**Results: work function and mean nearest-neighbour distance for films with (111) faces**

Below are the work function and mean nearest-neighbour distance for 10 films with (111) faces. All values are my own calculations, done with PBE in VASP.

| crystal | crystal structure | film | work function (eV) | mean nearest-neighbour distance (Å) |
|---|---|---|---|---|
| In(111) | – | 10 Å, In at the surface | 3.78 | 3.15 |
| MgCd3(111) | Cu3Au type | 5.1 Å | 4.01 | 3.14 |
| Ag3Au(111) | – | 10 Å, Ag at the surface | 4.57 | 2.91 |
| In2Au7(111) | – | 9 Å, In at the surface | 4.10 | 2.82 |
| ZnAl3(111) | Cu3Au type | 9.3 Å | 3.88 | 2.81 |
| Cs2TaCl6(111) | Fm-3m | 18.4 Å | 3.22 | 2.71 |
| Ru(111) | fcc | 15.4 Å | 4.90 | 2.64 |
| Fe3Pt(111) | Cu3Au type | 4.3 Å | 4.76 | 2.60 |
| CuAu(111) | – | 8 Å, Au at the surface | 4.94 | 2.55 |
| PdSe2(111) | Pa-3 | 3.6 Å | 5.10 | 2.38 |

The mean nearest-neighbour distance ranges from 2.38 Å for PdSe2(111) to 3.15 Å for In(111). As a rule in this table, a larger mean nearest-neighbour distance goes together with a smaller work function. An exception is MgCd3(111): its mean nearest-neighbour distance is larger than that of Cs2TaCl6(111) (3.14 Å against 2.71 Å), yet its work function is larger (4.01 eV against 3.22 eV). Ag3Au(111) and ZnAl3(111) also go against the trend: Ag3Au(111) has the larger mean nearest-neighbour distance (2.91 Å against 2.81 Å), yet its work function is larger, 4.57 eV against 3.88 eV for ZnAl3(111).